# Crystals that contain phosphorus: minimum direct gaps

The minimum direct gaps shown below were computed for 12 crystals that contain phosphorus using PBE in GPAW. All calculations start from crystal structures that were first relaxed with LDA. Unlike the other columns, the mean atomic mass is fixed by the formula and needs no calculation.

```
crystal            mean atomic mass (u)  minimum direct gap (eV)
In2AsP (P3m1)                      83.9                    0.190
Ga3AsP2 (P3m1)                     57.7                    1.502
Al2Ga3P5 (Cm)                      41.8                    2.019
GaIn3P4 (P-43m)                    67.3                    1.007
AlP (wurtzite)                     29.0                    2.508
Ga6Sb2As3P (Pmm2)                  76.5                    0.433
Ga6As5P (P3m1)                     68.7                    0.911
AlInSbP (Pm)                       73.6                    0.245
Al6Sb2As3P (Pmm2)                  55.1                    0.849
Os2P2NCl (Pc)                      82.0                    0.502
Ga7InP8 (P3m1)                     53.2                    1.018
ScGa2PO7 (Cm)                      29.8                    4.293
```

Crystals with a larger minimum direct gap tend to have a lower mean atomic mass. Not every pair follows this pattern. Although GaIn3P4 has a larger minimum direct gap than Al6Sb2As3P, 1.007 eV versus 0.849 eV, its mean atomic mass of 67.3 u is higher than that of Al6Sb2As3P, which is 55.1 u.